The effective electron mass and maximum zone-centre phonon frequency without LO shift of crystals that contain tantalum

We report the calculated effective electron mass and maximum zone-centre phonon frequency without LO shift of 17 crystals that contain tantalum. All values come from r2SCAN runs in the unnamed code.

```
crystal                   electron mass (mₑ)  max. phonon at Γ, no LO shift (cm⁻¹)
Sc2TaNbO8 (P2)                           2.1                                 826.6
MgTaNbO6 (P-42_1m)                       1.9                                 882.0
TaGaO4 (I4_1/amd)                        1.7                                 947.5
YTaO4 (P2/c)                             1.7                                 815.4
K4TaSbO6 (P3)                            1.3                                 804.9
TaNbIn2O8 (P2)                           1.3                                 814.8
ScTa3O9 (Pnma)                           1.1                                 920.5
LiTaO3 (R3c)                             1.1                                 917.3
LiTaCu2S4 (P-42m)                        1.1                                 434.2
TaCuAg2Te4 (P-42m)                       1.0                                 209.0
Ba2TaBiO6 (Fm-3m)                        0.8                                 809.2
Ba2TaAsO6 (Fm-3m)                        0.7                                 775.1
TaNbH2O6 (R-3)                           0.6                                1298.1
TaAgS3 (R3c)                             0.5                                 460.5
TaNbAg2O6 (R-3)                          0.5                                 906.8
K3Ta2NbO9 (P4/mmm)                       0.4                                 835.6
KTaO3 (cubic perovskite)                 0.4                                 530.1
```

Averaged over the 3 crystals that contain silver, the effective electron mass is 0.7 mₑ. The remaining crystals average 1.2 mₑ. No consistent trend connects the effective electron mass with the maximum zone-centre phonon frequency without LO shift here.